LDA calculations in VASP 6.6.1 gave the maximum zone-centre phonon frequency without LO shift and density listed here for 9 crystals that contain boron.

| crystal | structure | max. phonon at Γ, no LO shift (cm⁻¹) | density (g/cm³) |
|---|---|---|---|
| LaLu3B | Pm-3m | 407.44 | 9.30 |
| LaSc3B | Pm-3m | 444.62 | 4.43 |
| LaCo3B | Pm-3m | 607.56 | 8.84 |
| AuBS2 | I-42d | 629.42 | 7.37 |
| Ga2BP3 | Cc | 692.42 | 4.10 |
| In3BN4 | Cm | 894.94 | 6.82 |
| GaB2AsN2 | Cm | 907.73 | 5.48 |
| B2PN | R3m | 1005.02 | 3.23 |
| AlBN2 | P3m1 | 1035.86 | 3.39 |

The density ranges from 3.23 g/cm³ for B2PN to 9.30 g/cm³ for LaLu3B. The maximum zone-centre phonon frequency without LO shift mostly falls as the density rises: a higher density tends to come with a lower maximum zone-centre phonon frequency without LO shift.

The trend fails for AuBS2 against LaSc3B. With the higher density (7.37 g/cm³ against 4.43 g/cm³), AuBS2 has the higher maximum zone-centre phonon frequency without LO shift (629.42 cm⁻¹ against 444.62 cm⁻¹). The 3 crystals that contain lanthanum average 7.52 g/cm³ in density, the others 5.07 g/cm³.